Mean nearest-neighbour distance, maximum atomic spin moment and work function of films with (100) faces

The table below lists the mean nearest-neighbour distance, maximum atomic spin moment and work function of 13 films with (100) faces. All values were calculated with PBE in VASP 6.6.1.

```
crystal,crystal structure,film,mean nearest-neighbour distance (Å),max. spin moment of an atom (μB),work function (eV)
Ni2Pd(100),Immm,6.6 Å,2.48,0.819,4.536
Hf2TiVSi4(100),–,"7 Å, V at the surface",2.49,1.323,3.997
AlCo(100),Pmmn,5.4 Å,2.35,1.186,4.317
TaCrO4(100),Cmmm,9.8 Å,1.93,3.071,4.958
CaMnBi2(100),P4/nmm,9.1 Å,2.90,3.386,3.640
NbCr3C4(100),C2/m,9.6 Å,1.94,1.498,3.950
LiFeAs(100),P4/nmm,5.7 Å,2.42,1.821,4.004
Co2PtRuSi4(100),–,"9 Å, Pt at the surface",2.33,0.533,4.834
CrO2(100),P4_2/mnm,6.7 Å,1.84,2.358,6.143
Ti3CuSi2(100),–,"10 Å, Cu at the surface",2.44,0.515,3.071
FeCoNi(100),Imm2,6.2 Å,2.40,2.929,4.327
TiVO4(100),I-4m2,5.7 Å,1.85,0.849,4.757
Fe3Co2Ni(100),Cmmm,7.8 Å,2.42,2.962,4.725
```

Among these crystals, the work function is largest for CrO2(100), where it reaches 6.143 eV. It is smallest for Ti3CuSi2(100), at 3.071 eV. As a rule, crystals with a larger mean nearest-neighbour distance have a smaller work function, though the rule does not hold in every case. Ni2Pd(100) does not follow this pattern. Its mean nearest-neighbour distance of 2.48 Å is larger than the 1.94 Å of NbCr3C4(100), yet its work function, 4.536 eV, is larger than that of NbCr3C4(100) (3.950 eV).